# Calculated outward shift of the neighbours, gap between filled and empty levels, maximum shift of a host atom and defect formation energy for point defects in crystals that contain tin

For 8 point defects in crystals that contain tin, the table gives the outward shift of the neighbours, gap between filled and empty levels, maximum shift of a host atom and defect formation energy as calculated in VASP 6.6.1 at the PBE level.

| crystal | crystal structure | defect | mean outward shift of neighbours (Å) | gap between filled and empty levels (eV) | max. shift of a host atom (Å) | defect formation energy (eV) |
|---|---|---|---|---|---|---|
| HfGeSn2O8 | Imm2 | Hf-on-Sn antisite (site 1 of 2), cell of 36 atoms | 0.0 | 1.69 | 0.018 | −5.8 |
| SiGeSn2O8 | Pmmm | Ge-on-Sn antisite (site 2 of 2), cell of 24 atoms | −0.1 | 0.90 | 0.116 | 0.3 |
| Sn3TeSe2 | Immm | Se-on-Te antisite, cell of 30 atoms | −0.1 | 0.06 | 0.123 | −0.4 |
| MgSnN2 | P3m1 | N vacancy (next to 1 Mg and 3 Sn), −2% biaxial strain in the (0001) plane, cell of 35 atoms | 0.0 | 0.00 | 0.132 | 1.5 |
| Si4GeSn | Imm2 | Sn-on-Ge antisite, cell of 30 atoms | 0.1 | 0.33 | 0.157 | 0.3 |
| Sn4Te2SeS | P2/m | S-on-Te antisite (site 1 of 2), −1.5% biaxial strain in the (001) plane, cell of 32 atoms | −0.2 | 0.00 | 0.175 | −0.2 |
| Ge3Sn3N8 | R3 | N vacancy (next to 3 Sn), cell of 27 atoms | −0.2 | 0.00 | 0.193 | 0.5 |
| Si2Sn | Imm2 | Sn vacancy, cell of 29 atoms | −0.4 | 0.00 | 0.680 | 3.2 |

The 4 crystals that contain germanium have a mean gap between filled and empty levels of 0.73 eV, the others a mean of 0.01 eV. Compared pair by pair, the crystal whose maximum shift of a host atom is larger usually has the smaller gap between filled and empty levels. The tendency does not hold for the Sn-on-Ge antisite in Si4GeSn and the Se-on-Te antisite in Sn3TeSe2. Although the Sn-on-Ge antisite in Si4GeSn has a larger maximum shift of a host atom (0.157 Å against 0.123 Å), its gap between filled and empty levels of 0.33 eV is larger than the 0.06 eV of the Se-on-Te antisite in Sn3TeSe2. All defects here are neutral, and their energies are for atoms exchanged with the pure elements.